The table lists the band gap and mean nearest-neighbour distance of 11 crystals of space group Cm that contain sulfur, which we calculate with r2SCAN in VASP.

```json
[
  {"crystal": "CaMg2CdS4", "band gap (eV)": 3.03, "mean nearest-neighbour distance (Å)": 2.49},
  {"crystal": "Mg7Te5SeS", "band gap (eV)": 2.71, "mean nearest-neighbour distance (Å)": 2.65},
  {"crystal": "Mg4TeS3", "band gap (eV)": 2.49, "mean nearest-neighbour distance (Å)": 2.49},
  {"crystal": "Cd6TeS5", "band gap (eV)": 0.90, "mean nearest-neighbour distance (Å)": 2.57},
  {"crystal": "Zn3Cd5Te2Se2S4", "band gap (eV)": 0.72, "mean nearest-neighbour distance (Å)": 2.47},
  {"crystal": "Ge5Te4S", "band gap (eV)": 0.60, "mean nearest-neighbour distance (Å)": 2.70},
  {"crystal": "Zr2Ti2SeS7", "band gap (eV)": 0.26, "mean nearest-neighbour distance (Å)": 2.44},
  {"crystal": "Cu3SbTeS3", "band gap (eV)": 0.00, "mean nearest-neighbour distance (Å)": 2.34},
  {"crystal": "Cu3SbTe3S", "band gap (eV)": 0.00, "mean nearest-neighbour distance (Å)": 2.42},
  {"crystal": "Zr2Hf4CS5", "band gap (eV)": 0.00, "mean nearest-neighbour distance (Å)": 2.44},
  {"crystal": "Hf5SN5O", "band gap (eV)": 0.00, "mean nearest-neighbour distance (Å)": 2.19}
]
```

Sorting by band gap, we find that the mean nearest-neighbour distance mostly rises along with it. A case that does not fit is the comparison of CaMg2CdS4 (band gap 3.03 eV, mean nearest-neighbour distance 2.49 Å) with Ge5Te4S (band gap 0.60 eV, mean nearest-neighbour distance 2.70 Å), where the larger band gap is accompanied by a smaller mean nearest-neighbour distance. The mean band gap is 2.74 eV among the 3 crystals that contain magnesium and 0.31 eV among the others.